**The volume per atom and band gap of selected crystals of space group P6_3mc, as calculated**

For 11 crystals of space group P6_3mc, we report the volume per atom and band gap as obtained from calculations with PBE, run in VASP 6.6.1.

<table>
<tr><th>crystal</th><th>volume per atom (Å³)</th><th>band gap (eV)</th></tr>
<tr><td>CdHg2Te3</td><td>36.7</td><td>0.0</td></tr>
<tr><td>Zn2CdTe3</td><td>31.8</td><td>0.7</td></tr>
<tr><td>CdHg2Se3</td><td>30.5</td><td>0.0</td></tr>
<tr><td>CdHg2S3</td><td>26.7</td><td>0.0</td></tr>
<tr><td>Zn2CdSe3</td><td>25.7</td><td>0.7</td></tr>
<tr><td>ZnCd2S3</td><td>24.1</td><td>1.2</td></tr>
<tr><td>SnH</td><td>24.1</td><td>0.2</td></tr>
<tr><td>MgS</td><td>23.1</td><td>3.4</td></tr>
<tr><td>AlGa2P3</td><td>20.9</td><td>1.4</td></tr>
<tr><td>Al5C3N</td><td>11.5</td><td>0.8</td></tr>
<tr><td>Si2GeC3</td><td>11.1</td><td>2.3</td></tr>
</table>

As a rule, though not without exceptions, the crystals whose volume per atom is larger are those whose band gap is smaller. An example that runs the other way is Zn2CdTe3, whose volume per atom of 31.8 Å³ is larger than the 26.7 Å³ of CdHg2S3, while its band gap, 0.7 eV, is larger than the 0.0 eV found for CdHg2S3. Of all entries, CdHg2Te3 has the largest volume per atom, at 36.7 Å³, while Si2GeC3 has the smallest volume per atom, at 11.1 Å³. In the series CdHg2S3 26.7 Å³, CdHg2Se3 30.5 Å³, CdHg2Te3 36.7 Å³, where only one element changes as it moves down its group, the volume per atom rises at every step. Measured band gaps are usually larger than those calculated with PBE.